**Computed surface energy, mean nearest-neighbour distance, density of states near the Fermi level and work function for a set of films with (100) faces**

Here we compare 9 films with (100) faces in terms of their surface energy, mean nearest-neighbour distance, density of states near the Fermi level and work function. The values were computed with WC, using SIESTA.

```
crystal,crystal structure,film,surface energy (J/m²),mean nearest-neighbour distance (Å),DOS within 0.2 eV of the Fermi level (states/eV per atom),work function (eV)
ZrCuSiP(100),P4/nmm,5.3 Å,2.21,2.4522,0.683,4.476
PdPtSiGe(100),Pmn2_1,3.6 Å,1.31,2.4375,0.561,4.837
TiSi(100),Cmmm,9.1 Å,1.85,2.6227,0.793,3.668
WO2(100),rutile,12.5 Å,1.86,1.9393,0.283,5.759
NiPtSi2(100),Pmn2_1,8.8 Å,1.98,2.3170,0.449,4.855
KNi2Se2(100),I4/mmm,3.9 Å,0.49,2.4689,0.882,4.363
Al4CuPt(100),I422,12.2 Å,1.65,2.5231,0.415,4.166
La2Sb(100),I4/mmm,4.6 Å,1.02,3.2054,1.859,1.942
Cu3Sn(100),Pmmn,6.4 Å,1.37,2.5998,0.380,4.552
```

The density of states near the Fermi level spans a range from 0.283 states/eV per atom for WO2(100) to 1.859 states/eV per atom for La2Sb(100). As a rule, crystals with a higher density of states near the Fermi level tend to have a smaller work function, though the tendency is not strict. One exception is ZrCuSiP(100): its density of states near the Fermi level of 0.683 states/eV per atom is higher than that of Al4CuPt(100) (0.415 states/eV per atom), but its work function, 4.476 eV, is larger than the 4.166 eV of Al4CuPt(100).